**Net spin moments per atom of crystals that contain scandium, calculated**

Calculated values of net spin moments per atom follow for 10 crystals that contain scandium. Method: r2SCAN. Program: GPAW 26.7.0. Mean atomic mass comes from the chemical formula, not from the calculations.

```
crystal    structure  mean atomic mass (u)  net moment per atom (μB)
Sc3TiO6        P-62m                    28                      0.08
Sc2TiInO6         R3                    35                      0.10
LaSc2TiO6         R3                    37                      0.10
ScNb2VO8        C222                    34                      0.16
NaSc2FeO6        R-3                    26                      0.30
Sc3MnS4        Pm-3m                    40                      0.53
Sc2FeRuO6       C2/m                    34                      0.58
ScMnS2        P4/mmm                    41                      1.10
ScMn2AlC      P4/mmm                    39                      1.47
ScMn3S4        Pm-3m                    42                      1.75
```

ScMn3S4 has the largest net spin moment per atom in the table, at 1.75 μB. Sc3TiO6 has the smallest, at 0.08 μB. Crystals with a larger net spin moment per atom mostly have a higher mean atomic mass as well. The trend fails for NaSc2FeO6 and Sc2TiInO6. Of the two, NaSc2FeO6 has the larger net spin moment per atom, at 0.30 μB against 0.10 μB. Yet its mean atomic mass of 26 u is lower than the 35 u of Sc2TiInO6. Sc2FeRuO6 and LaSc2TiO6 are another exception. Sc2FeRuO6 has the larger net spin moment per atom (0.58 μB against 0.10 μB), but its mean atomic mass is lower (34 u against 37 u). The 6 crystals that contain oxygen have a mean net spin moment per atom of 0.22 μB. The others average 1.21 μB.